**A table of effective hole mass and minimum direct gap for crystals that contain phosphorus**

Here are the effective hole mass and minimum direct gap I calculated for 13 crystals that contain phosphorus, using LDA as implemented in SIESTA 5.4.2. Before these calculations, the structures were relaxed with PBEsol.

\begin{tabular}{lrr}
\hline
crystal & hole mass (mₑ) & minimum direct gap (eV) \\
\hline
Na6AsPO8 (P23) & 4.553 & 3.208 \\
Li6AsPO8 (P23) & 1.880 & 4.331 \\
AlB3P2N2 (P3m1) & 0.399 & 1.155 \\
Al2GaInP4 (Cm) & 0.261 & 1.606 \\
Al5As4P (I-4m2) & 0.248 & 1.504 \\
Ca3Li3SbAsP (P-6) & 0.238 & 0.955 \\
Al3Ga2As3P2 (Cm) & 0.218 & 1.736 \\
AlGaIn4P6 (P3m1) & 0.199 & 0.609 \\
Ga2InP3 (P3m1) & 0.183 & 0.881 \\
Ga5SbP4 (I-4m2) & 0.165 & 0.715 \\
Ga6SbAsP4 (Pm) & 0.142 & 0.395 \\
Ga2In3AsP4 (Imm2) & 0.116 & 0.535 \\
Ga5SbAs2P2 (Cm) & 0.085 & 0.414 \\
\hline
\end{tabular}

The minimum direct gap and the effective hole mass broadly go together here, so that a larger minimum direct gap usually comes with a larger effective hole mass. Not every pair fits, though. Al3Ga2As3P2 has a minimum direct gap of 1.736 eV and AlB3P2N2 one of 1.155 eV, so Al3Ga2As3P2 is the one with the larger minimum direct gap, and still its effective hole mass of 0.218 mₑ is smaller than the 0.399 mₑ of AlB3P2N2. The largest minimum direct gap belongs to Li6AsPO8 and the smallest minimum direct gap belongs to Ga6SbAsP4, with values of 4.331 eV and 0.395 eV.